Table 1 gives calculated values of density, bulk modulus and mean nearest-neighbour distance for 11 crystals of two elements. The calculations used PBEsol and were run in VASP 6.6.1. The mean atomic mass is included for reference. It is obtained from the formula rather than computed.

| crystal | density (g/cm³) | bulk modulus (GPa) | mean atomic mass (u) | mean nearest-neighbour distance (Å) |
|---|---|---|---|---|
| K3Bi (Fm-3m) | 3.5 | 13.0 | 81.6 | 3.703 |
| SrLi3 (Cu3Au type) | 1.5 | 12.9 | 27.1 | 3.515 |
| GeSn (NiAs type) | 6.7 | 52.5 | 95.7 | 2.876 |
| Ti3Al (P6_3/mmc) | 4.4 | 121.7 | 42.6 | 2.793 |
| YRh2 (cubic Laves) | 9.5 | 173.3 | 98.2 | 2.782 |
| Co2Mo (P6_3/mmc) | 10.3 | 298.6 | 71.3 | 2.417 |
| Ga2S3 (Cc) | 3.7 | 35.8 | 47.1 | 2.246 |
| AgO (P4_2/mmc) | 7.2 | 122.4 | 61.9 | 2.116 |
| FeF2 (P4_2/mnm) | 4.4 | 111.6 | 31.3 | 1.972 |
| SiC (I2_12_12_1) | 3.1 | 191.7 | 20.0 | 1.785 |
| Si3N4 (P6_3/m) | 3.2 | 243.0 | 20.0 | 1.737 |

At 10.3 g/cm³, the density of Co2Mo is the highest in the set. At 1.5 g/cm³, that of SrLi3 is the lowest. Crystals with a higher mean atomic mass tend to have a higher density. A counterexample is found in K3Bi and Ti3Al. With 81.6 u against 42.6 u, K3Bi has the higher mean atomic mass. With 3.5 g/cm³ against 4.4 g/cm³, its density is still lower than that of Ti3Al. K3Bi is less dense than Ti3Al despite its heavier atoms. The explanation lies entirely in atomic volume. The volume per atom is 39.09 Å³ for K3Bi and 16.09 Å³ for Ti3Al.